Computed maximum shift of a host atom, defect formation energy and outward shift of the neighbours for lanthanum vacancies

The table holds 14 lanthanum vacancies with their maximum shift of a host atom, defect formation energy and outward shift of the neighbours, all calculated with PET-OMat-S using UPET 0.3.1.

```
crystal,crystal structure,defect,max. shift of a host atom (Å),defect formation energy (eV),mean outward shift of neighbours (Å)
LaSe,rock salt,"La vacancy, cell of 31 atoms",0.01,-2.1,-0.01
LaCu2Ge2,I4/mmm,"La vacancy, cell of 24 atoms",0.02,4.1,-0.01
LaMn2Ge2,I4/mmm,"La vacancy, cell of 24 atoms",0.04,3.8,-0.01
LaB4C2,Amm2,"La vacancy, cell of 27 atoms",0.07,2.0,-0.01
LaIn2N3,P-3m1,"La vacancy, cell of 23 atoms",0.14,6.4,0.13
LaH2,fluorite,"La vacancy, cell of 47 atoms",0.32,1.2,0.32
La4Sb3,I-43d,"La vacancy, cell of 27 atoms",0.33,1.7,-0.02
La2Sb,I4/mmm,"La vacancy (8-fold site), cell of 29 atoms",0.47,-1.0,-0.17
LaZn3Si2,P6/mmm,"La vacancy, cell of 35 atoms",0.53,3.2,-0.04
LaInCu2,Heusler,"La vacancy, cell of 31 atoms",0.78,1.2,-0.78
SrLa2P2Cl2,Cc,"La vacancy (site 2 of 2), cell of 27 atoms",0.91,3.7,0.01
LaSb2,Cmce,"La vacancy, cell of 23 atoms",0.93,1.0,-0.02
La2O3,P-3m1,"La vacancy, +1.5% biaxial strain in the (0001) plane, cell of 29 atoms",0.99,11.8,0.35
La2I3Br3,P-6,"La vacancy (next to 3 Br and 6 I), cell of 23 atoms",1.55,8.4,0.15
```

Of all rows, the La vacancy in La2I3Br3 shows the largest maximum shift of a host atom, at 1.55 Å. The smallest maximum shift of a host atom belongs to the La vacancy in LaSe, at 0.01 Å. I find no clear relation between the maximum shift of a host atom and the defect formation energy in this table. Defect energies are for neutral defects, with atoms exchanged with the pure elements.